The table lists maximum atomic spin moment and gap between filled and empty levels for 9 point defects in crystals that contain silicon. I calculated all values with SCAN+rVV10 in VASP 6.6.1. The geometries come from an earlier r2SCAN relaxation.

| crystal | crystal structure | defect | max. spin moment of an atom (μB) | gap between filled and empty levels (eV) |
|---|---|---|---|---|
| SiSn6O8 | F-43m | Bi-doped, cell of 60 atoms | 0.024 | 0.00 |
| MoSi2 | P6_222 | Mn-doped, cell of 27 atoms | 1.908 | 0.00 |
| SiGe3Sn2N8 | R3m | Sn vacancy (6-fold site), cell of 27 atoms | 0.485 | 0.00 |
| ZrSi3O8 | Cmmm | Si vacancy (site 2 of 2), cell of 23 atoms | 0.654 | 0.00 |
| CdAg2SiS4 | Pmn2_1 | Ga-doped, cell of 32 atoms | 0.296 | 0.05 |
| SiC | P6_3mc | Mg-doped, cell of 48 atoms | 0.293 | 0.21 |
| ZnAg2SiTe4 | I-4 | I-doped, cell of 40 atoms | 0.199 | 0.30 |
| Y2Si2O7 | P2_1/m | Bi-doped, cell of 44 atoms | 0.228 | 0.92 |
| SiO2 | P4_12_12 | 25% Fe | 3.233 | 0.93 |

I find no clear relation between the maximum atomic spin moment and the gap between filled and empty levels in this table. Averaged over the 4 crystals that contain oxygen, the gap between filled and empty levels is 0.46 eV. For the others it is 0.11 eV.